A table of volume per atom and band gap for crystals of space group P-3

For 7 crystals of space group P-3, the volume per atom and band gap were calculated with PBEsol, using the unnamed plane-wave code. The results are gathered in the table below. Unlike the other columns, the mean atomic mass does not come from the calculations but from the formula of each crystal.

```
crystal	volume per atom (Å³)	band gap (eV)	mean atomic mass (u)
SrAl2Ge2O8	14.6	3.8	31.91
SrGa2Ge2O8	15.2	3.0	38.49
NiAuF6	12.9	0.0	46.21
K2TiSb2S6	25.2	0.8	51.09
K2ZrSb2S6	26.5	1.5	55.03
K2Ge2Pb2O7	17.6	3.0	57.68
K2HfSb2S6	26.3	1.8	62.96
```

The volume per atom of K2ZrSb2S6, 26.5 Å³, is the largest in the table, while that of NiAuF6, 12.9 Å³, is the smallest. Crystals with a higher mean atomic mass tend to have a larger volume per atom as well. An exception is NiAuF6. Its mean atomic mass (46.21 u) is higher than that of SrAl2Ge2O8 (31.91 u), while its volume per atom (12.9 Å³) is smaller than that of SrAl2Ge2O8 (14.6 Å³). The mean volume per atom is 26.0 Å³ for the 3 crystals that contain sulfur, and 15.1 Å³ for those that do not.